We report the band gaps of 11 crystals that contain nitrogen. The values were obtained from LAK calculations in VASP. The geometries come from an earlier relaxation with LDA. The column for mean atomic mass is derived from the formula, not from the calculations.

| crystal | structure | mean atomic mass (u) | band gap (eV) |
|---|---|---|---|
| HfTiTaN3 | P3m1 | 74.9 | 0.000 |
| Hf2Mo2C3N | R3m | 74.9 | 0.000 |
| ZrN | rock salt | 52.6 | 0.000 |
| Y6AlInN8 | C2/m | 49.2 | 1.290 |
| ScInN2 | C2/m | 46.9 | 2.129 |
| HfSi2GeN4O2 | P1 | 39.5 | 4.356 |
| ScAlInN3 | C2/m | 38.1 | 2.940 |
| YSc6InN8 | Pm | 36.6 | 0.813 |
| TiVCN | P4/mmm | 31.2 | 0.000 |
| Si3N4 | P6_3/m | 20.0 | 5.493 |
| NaCNO | R3m | 16.3 | 4.813 |

There is a tendency for the band gap to be smaller where the mean atomic mass is higher. A departure from this pattern appears for ScInN2 and TiVCN. The mean atomic mass is higher for ScInN2 (46.9 u) than for TiVCN (31.2 u), yet the band gap is larger for ScInN2 (2.129 eV) than for TiVCN (0.000 eV). Not all crystals considered here are necessarily possible to make. Some exist only on paper, and calculations of this kind do not decide the question.